In the chgnet package, with CHGNet 0.3.0, the shear modulus and mean nearest-neighbour distance were calculated for 11 crystals of two elements, and the table reports the results.

| crystal | structure | shear modulus (GPa) | mean nearest-neighbour distance (Å) |
|---|---|---|---|
| YAs | rock salt | 14 | 2.91 |
| HfCo | CsCl type | 17 | 2.74 |
| YSb | rock salt | 11 | 3.11 |
| LaAl2 | cubic Laves | 12 | 3.04 |
| Si3N4 | Fd-3m | 143 | 1.82 |
| CoSi2 | fluorite | 26 | 2.32 |
| GaP | R-3m | 16 | 2.36 |
| Fe3Ge | Cu3Au type | 21 | 2.55 |
| Au3Pd | P-6m2 | 7 | 2.86 |
| DyAl2 | cubic Laves | 12 | 2.94 |
| ThN | rock salt | 56 | 2.59 |

Of all entries, Si3N4 shows the highest shear modulus and Au3Pd the lowest, with 143 GPa and 7 GPa respectively. The shear modulus and the mean nearest-neighbour distance tend to move in opposite directions: crystals with a higher shear modulus mostly show a smaller mean nearest-neighbour distance. With a shear modulus of 12 GPa, LaAl2 exceeds Au3Pd (7 GPa) in this respect, yet the mean nearest-neighbour distance of LaAl2, 3.04 Å, is larger than that of Au3Pd, 2.86 Å.